### Bulk modulus, shear modulus and transverse speed of sound in a set of crystals of space group R3m

This brief collects calculated values of bulk modulus, shear modulus and transverse speed of sound for 14 crystals of space group R3m. All calculations were done with PBEsol in VASP.

| crystal | bulk modulus (GPa) | shear modulus (GPa) | transverse speed of sound (km/s) |
|---|---|---|---|
| Be3CdSeS3 | 78 | 41 | 3.261 |
| MgSnSeC | 50 | 16 | 1.874 |
| K4CdAsP | 17 | 8 | 1.836 |
| SnPbSeS | 57 | 32 | 2.147 |
| In7Sb2As4P | 52 | 23 | 2.056 |
| ZnCd3Te3S | 48 | 16 | 1.704 |
| Cd5Te4Se | 45 | 14 | 1.546 |
| MnInCl3 | 34 | 16 | 2.035 |
| CsLiTaNbO6 | 112 | 29 | 2.161 |
| NaPTeSe | 42 | 24 | 2.308 |
| AlIn4P5 | 70 | 34 | 2.802 |
| Al3In2As5 | 65 | 33 | 2.704 |
| Hf2NiPtSn2 | 147 | 76 | 2.515 |
| Cs2CdSeSO6 | 39 | 18 | 1.930 |

Of all entries, K4CdAsP shows the lowest bulk modulus, 17 GPa, while Hf2NiPtSn2 shows the highest, 147 GPa. In most cases, a crystal whose bulk modulus is higher also has a higher shear modulus. One exception is MgSnSeC. Its bulk modulus of 50 GPa is higher than the 42 GPa of NaPTeSe, but its shear modulus, 16 GPa, is lower than that of NaPTeSe, 24 GPa.